For 18 crystals of space group P6/mmm, the elastic constant C11 and density were calculated with PET-OMat-S in UPET 0.3.1. The values are given below.

| crystal | C11 (GPa) | density (g/cm³) |
|---|---|---|
| ZrTi3B8 | 597.5 | 4.92 |
| ZrCr3B2 | 322.6 | 6.52 |
| LaYCo6Sn4 | 191.3 | 8.18 |
| LaPd3Pt2 | 188.1 | 12.42 |
| LaZn3C2 | 174.5 | 7.06 |
| CaTiCo10 | 163.6 | 7.14 |
| La2Al3Ga3Pd4 | 157.0 | 7.32 |
| Hf4Sn3 | 155.9 | 11.36 |
| CaHfAu10 | 148.2 | 14.76 |
| La2Zn3Ni4Ge3 | 145.6 | 7.67 |
| LiCu2 | 141.8 | 5.86 |
| NaLaCu10 | 128.1 | 7.26 |
| ThNi2 | 123.5 | 10.60 |
| NaAu2 | 110.0 | 11.70 |
| LiAu2 | 106.8 | 12.39 |
| YSi2 | 93.1 | 4.20 |
| YMg3Si2 | 89.0 | 2.92 |
| Cd2Bi | 79.3 | 8.93 |

Density: maximum for CaHfAu10 (14.76 g/cm³), minimum for YMg3Si2 (2.92 g/cm³). Sorting by the density gives no clear ordering of the elastic constant C11.